Comparing mean nearest-neighbour distance, density and band gap in crystals of space group C2/c

Using VASP 6.6.1 with PBE, the mean nearest-neighbour distance, density and band gap were calculated for 10 crystals of space group C2/c. The table below shows what came out. The column with the mean atomic mass is different from the others, because it depends only on the formula and not on any calculation.

| crystal | mean nearest-neighbour distance (Å) | mean atomic mass (u) | density (g/cm³) | band gap (eV) |
|---|---|---|---|---|
| Ta3NbC4 | 2.23 | 85.47 | 12.627 | 0.00 |
| ZrTa2C3 | 2.25 | 81.53 | 11.522 | 0.00 |
| In2AuSn2 | 2.89 | 132.81 | 8.474 | 0.00 |
| Li2PbO3 | 2.17 | 44.85 | 6.685 | 1.04 |
| CdCoO3 | 1.91 | 43.87 | 6.315 | 0.00 |
| KBiO2 | 2.27 | 70.02 | 5.729 | 1.87 |
| Sc2GaN3 | 2.20 | 33.61 | 5.057 | 0.98 |
| CaGa4O7 | 1.89 | 35.91 | 4.237 | 2.52 |
| ZnNiSi2O6 | 1.71 | 27.62 | 4.088 | 1.51 |
| Al2SiO5 | 1.80 | 20.26 | 3.869 | 5.55 |

As a rule, crystals with a higher mean atomic mass also have a larger mean nearest-neighbour distance, though the rule does not hold in every case. One exception is given by Ta3NbC4 and KBiO2, with values of mean atomic mass of 85.47 u and 70.02 u and values of mean nearest-neighbour distance of 2.23 Å and 2.27 Å. Here the crystal with the higher mean atomic mass, Ta3NbC4, has the smaller mean nearest-neighbour distance. The mean nearest-neighbour distance spans a range from 1.71 Å for ZnNiSi2O6 up to 2.89 Å for In2AuSn2. These are the smallest and largest values in the table.

Measured band gaps are usually larger than those calculated with PBE.